**Computed surface energy, band gap, ionisation energy and electron affinity for films with (100) faces**

For 9 films with (100) faces, the surface energy, band gap, ionisation energy and electron affinity were obtained from PBE calculations in VASP and are collected in the following table.

| crystal | crystal structure | film | surface energy (J/m²) | band gap (eV) | ionisation energy (eV) | electron affinity (eV) |
|---|---|---|---|---|---|---|
| Cs2S3(100) | Cmc2_1 | 7.8 Å | 0.142 | 1.7 | 4.134 | 2.4 |
| Mg5TeSe3S(100) | Imm2 | 8.6 Å | 0.404 | 2.0 | 5.467 | 3.4 |
| Al3AsN2(100) | Imm2 | 8.2 Å | 0.880 | 1.5 | 5.209 | 3.7 |
| Sr2ZrSnO6(100) | P4/mbm | 11.6 Å | 1.021 | 2.2 | 5.932 | 3.7 |
| AlGa2As3(100) | I-4m2 | 4.1 Å | 0.486 | 1.6 | 5.362 | 3.8 |
| Ga3SbAs2(100) | I-4m2 | 4.2 Å | 0.400 | 0.9 | 4.881 | 3.9 |
| Al4GaP5(100) | I-4 | 13.1 Å | 1.465 | 0.9 | 5.556 | 4.7 |
| Zn2CdO3(100) | Cmc2_1 | 15.4 Å | 0.856 | 0.7 | 6.266 | 5.5 |
| Nb2S5(100) | C2 | 15.6 Å | 0.120 | 0.7 | 6.323 | 5.6 |

In most cases, the electron affinity is smaller where the band gap is larger. This tendency does not hold for Sr2ZrSnO6(100) and Cs2S3(100). Although Sr2ZrSnO6(100) has the larger band gap of the two (2.2 eV against 1.7 eV), its electron affinity, 3.7 eV, is larger than that of Cs2S3(100), 2.4 eV.